**Table of mean nearest-neighbour distance, effective electron mass and density for crystals that contain nitrogen**

Here we collect calculated mean nearest-neighbour distance, effective electron mass and density for 10 crystals that contain nitrogen. The calculations used PBE and were run in VASP 6.6.1.

| crystal | structure | mean nearest-neighbour distance (Å) | electron mass (mₑ) | density (g/cm³) |
|---|---|---|---|---|
| YSc2In2N5 | Cmmm | 2.2981 | 0.120 | 6.176 |
| Sc3GaInN5 | Cm | 2.2102 | 0.463 | 5.610 |
| Sc5Al2N7 | R-3m | 2.1867 | 0.295 | 4.193 |
| Zn2GeSnN4 | Pc | 1.9686 | 0.093 | 6.118 |
| AlGa2N3 | P3m1 | 1.9360 | 0.213 | 5.068 |
| Al5InN6 | Pm | 1.9160 | 0.261 | 4.032 |
| GaAl3N4 | Cm | 1.9091 | 0.268 | 3.931 |
| Al2B4P5N | Cm | 1.8741 | 0.387 | 2.843 |
| ZnSiN2 | P3m1 | 1.7918 | 0.212 | 4.681 |
| LiSiNO | Pca2_1 | 1.7286 | 0.498 | 2.688 |

The density and the mean nearest-neighbour distance tend to go together in this table: a higher density usually comes with a larger mean nearest-neighbour distance. The trend does not hold for AlGa2N3 and Sc5Al2N7. The density is 5.068 g/cm³ for AlGa2N3 and 4.193 g/cm³ for Sc5Al2N7, while the mean nearest-neighbour distance is 1.9360 Å and 2.1867 Å respectively, so the mean nearest-neighbour distance of AlGa2N3 is smaller. Looking at the density column, the largest value is 6.176 g/cm³ for YSc2In2N5 and the smallest is 2.688 g/cm³ for LiSiNO. Averaged over the 3 crystals that contain scandium, the density is 5.326 g/cm³. For the remaining crystals the mean is 4.194 g/cm³.